The table gives calculated values of the change in volume per atom, distance to the site's neighbours and maximum gap near the Fermi level for 19 point defects in crystals that contain germanium. The calculations were done in the unnamed code with PBEsol.

| crystal | crystal structure | defect | change in volume (%) | mean distance to neighbours (Å) | max. gap near the Fermi level (eV) |
|---|---|---|---|---|---|
| SiGeO4 | C2 | Al-doped, cell of 36 atoms | 2.8 | 1.74 | 3.81 |
| SiGe3O8 | C2 | Al-doped, cell of 24 atoms | 2.7 | 1.75 | 3.89 |
| Si2GeN4 | Pm | O-doped, cell of 28 atoms | 1.3 | 1.83 | 3.04 |
| ZnGeO3 | R3c | Si-doped, cell of 40 atoms | -1.4 | 1.83 | 1.83 |
| GeO2 | P3_121 | N-doped, cell of 27 atoms | 0.2 | 1.84 | 1.76 |
| SiGe2SnO8 | Cmm2 | 25% Ga | 1.1 | 1.98 | 1.98 |
| HfGeO4 | F-43m | In-doped, cell of 24 atoms | -7.4 | 2.04 | 3.79 |
| Mg2GeO4 | spinel | P-doped, cell of 56 atoms | 3.2 | 2.13 | 1.42 |
| Ge2SnN4 | Imma | O-doped, cell of 28 atoms | 1.6 | 2.13 | 0.35 |
| ZnCu2GeS4 | Pmn2_1 | 25% Ga | 1.1 | 2.31 | 0.23 |
| MgGeAs2 | I-42d | Cu-doped, cell of 40 atoms | -0.6 | 2.33 | 0.56 |
| MgGeN2 | Pna2_1 | S-doped, cell of 32 atoms | 5.3 | 2.36 | 2.44 |
| ZnGeAs2 | I-42d | Si-doped, cell of 40 atoms | -0.5 | 2.37 | 0.25 |
| CdGeP2 | I-42d | As-doped, cell of 32 atoms | 0.9 | 2.41 | 0.45 |
| SiGe | R3m | Al-doped, +0.5% biaxial strain in the (0001) plane, cell of 32 atoms | 0.3 | 2.44 | 0.30 |
| ZnGeP2 | I-42d | In-doped, cell of 40 atoms | 1.6 | 2.52 | 1.09 |
| MgGeP2 | I-42d | 25% Pb | 4.6 | 2.58 | 0.99 |
| Si5Ge7 | C2 | Sb-doped, cell of 36 atoms | 1.3 | 2.62 | 0.44 |
| GeSn4Te5 | I4 | Pb-doped, cell of 40 atoms | 1.1 | 3.16 | 0.30 |

Al-doped SiGe3O8 has the largest maximum gap near the Fermi level in the table (3.89 eV), while the smallest maximum gap near the Fermi level belongs to ZnCu2GeS4 with 25% Ga (0.23 eV). Crystals with a larger maximum gap near the Fermi level mostly have a smaller distance to the site's neighbours, although this is a tendency and not a strict rule. An exception is MgGeP2 with 25% Pb: its maximum gap near the Fermi level is larger than that of ZnCu2GeS4 with 25% Ga (0.99 eV against 0.23 eV), yet its distance to the site's neighbours is larger (2.58 Å against 2.31 Å). In-doped ZnGeP2 and O-doped Ge2SnN4 also go against the tendency. Although In-doped ZnGeP2 has a larger maximum gap near the Fermi level than O-doped Ge2SnN4, at 1.09 eV versus 0.35 eV, the distance to the site's neighbours of In-doped ZnGeP2 is larger, with 2.52 Å against 2.13 Å for O-doped Ge2SnN4.